Results for crystals of space group P-4m2: density and volume per atom

The table lists density and volume per atom for 19 crystals of space group P-4m2, calculated with PET-OMat-S in UPET. The calculations do not produce the mean atomic mass. The formula determines it.

```
crystal         density (g/cm³)  volume per atom (Å³)  mean atomic mass (u)
VFeN2                      5.47                 10.22                 33.70
Hf2TiMoO8                  8.12                 10.72                 52.40
Al3C2F                     3.13                 10.95                 20.66
Zr2HfWO8                   8.35                 11.15                 56.06
ScGa5N6                    5.40                 12.23                 39.80
Si4GeC3                    3.65                 12.57                 27.63
Sc2O3                      3.51                 13.07                 27.58
Ga2FeMoGe2                 7.51                 16.08                 72.75
CsNaSnN2                   4.44                 22.63                 60.52
Si7Ge8Sn                   4.08                 22.83                 56.02
ZrSiSe4                    5.11                 23.56                 72.53
Si3Sn                      3.54                 23.81                 50.74
ZrSnSe4                    5.64                 25.81                 87.64
LaGdPt2Bi2                11.27                 27.13                184.05
Ca2SnPb3Sb2                7.52                 29.35                133.00
HgCdSe2                    6.44                 30.37                117.74
TiAl2GaSb4                 4.46                 30.67                 82.32
Cs3KLi2La2Cl12             3.05                 31.46                 57.75
MgCdTe2                    4.59                 35.42                 97.98
```

Crystals with a larger volume per atom tend to have a higher mean atomic mass as well. Exceptions exist, among them Sc2O3 and Hf2TiMoO8. The volume per atom of Sc2O3 is larger (13.07 Å³ versus 10.72 Å³), while its mean atomic mass is lower (27.58 u versus 52.40 u). Of all entries, VFeN2 shows the smallest volume per atom, 10.22 Å³, and MgCdTe2 the largest volume per atom, 35.42 Å³.